### Table of density of states near the Fermi level and formation energy for crystals that contain tungsten

This table gives the density of states near the Fermi level and formation energy for 11 crystals that contain tungsten. The values come from calculations with rev-vdW-DF2, done in Quantum ESPRESSO. The mean atomic mass is not a result of the calculations. It follows from the formula.

| crystal | DOS within 0.2 eV of the Fermi level (states/eV per atom) | formation energy (eV/atom) | mean atomic mass (u) |
|---|---|---|---|
| ReW4 (R-3m) | 0.7 | 0.0373 | 184.31 |
| WSnTe4 (P3m1) | 0.6 | 0.1263 | 135.49 |
| ZrWSnTe6 (P3m1) | 0.5 | -0.2168 | 128.82 |
| WSbBr (P-6m2) | 0.8 | 0.2955 | 128.50 |
| HfWSe4 (P3m1) | 0.3 | -0.7529 | 113.04 |
| NbWTeSe3 (P3m1) | 0.5 | -0.5683 | 106.88 |
| TaWSe3S (P3m1) | 0.4 | -0.8003 | 105.63 |
| ZrHfWSe6 (P3m1) | 0.3 | -0.9487 | 103.04 |
| PtWS4 (C2/m) | 0.5 | -0.4347 | 84.53 |
| TiWTeS3 (P3m1) | 0.6 | -0.9233 | 75.91 |
| NbWSeS3 (P3m1) | 0.5 | -0.9805 | 75.32 |

The mean atomic mass and the formation energy tend to rise together. Where the mean atomic mass is higher, the formation energy is mostly higher too. Compare ReW4 with WSbBr. The mean atomic mass is higher for ReW4 (184.31 u) than for WSbBr (128.50 u). Still, the formation energy of ReW4 is lower, at 0.0373 eV/atom against 0.2955 eV/atom.

Compare ZrWSnTe6 with WSbBr. Their values of mean atomic mass are close, at 128.82 u and 128.50 u. Their values of formation energy are not: -0.2168 eV/atom and 0.2955 eV/atom. The mean formation energy is -0.8101 eV/atom for the 5 crystals that contain selenium. It is -0.1860 eV/atom for the remaining crystals.

A calculated crystal is not necessarily one that can be made. These calculations do not decide this. Some of the crystals here are known only on paper.